# Point defects in crystals that contain scandium: change in volume per atom and maximum gap near the Fermi level

Using Quantum ESPRESSO with PBE, we calculated the change in volume per atom and maximum gap near the Fermi level of 11 point defects in crystals that contain scandium. Here are the numbers.

```
crystal,crystal structure,defect,change in volume (%),max. gap near the Fermi level (eV)
YSc2In2N5,Cm,"O-doped, cell of 30 atoms",0.072,1.31
Y3ScO6,R3,"Hf-doped, cell of 30 atoms",-0.899,4.36
Sc3In2N5,C2/m,"O-doped, cell of 30 atoms",0.039,1.21
Y3Sc2InN6,P3m1,16.7% Ti,-1.208,0.39
Sc2AlIn2N5,Imm2,10% O,2.276,0.62
ScInN2,C2,"Sn-doped, cell of 36 atoms",1.432,1.21
Sc3Al2N5,R-3m,20% O,0.597,0.89
YScInN3,C2/m,16.7% Ge,0.124,0.92
YSc2N3,C2/m,"Cd-doped, cell of 24 atoms",1.592,0.58
Sc7InN8,P2/m,7.14% Zr,0.237,0.36
ScGaIn2O6,R3,"Cd-doped, cell of 40 atoms",2.360,1.95
```

The largest maximum gap near the Fermi level in the table belongs to Hf-doped Y3ScO6 (4.36 eV), and the smallest to Sc7InN8 with 7.14% Zr (0.36 eV). The maximum gap near the Fermi level does not follow the change in volume per atom in any obvious way here.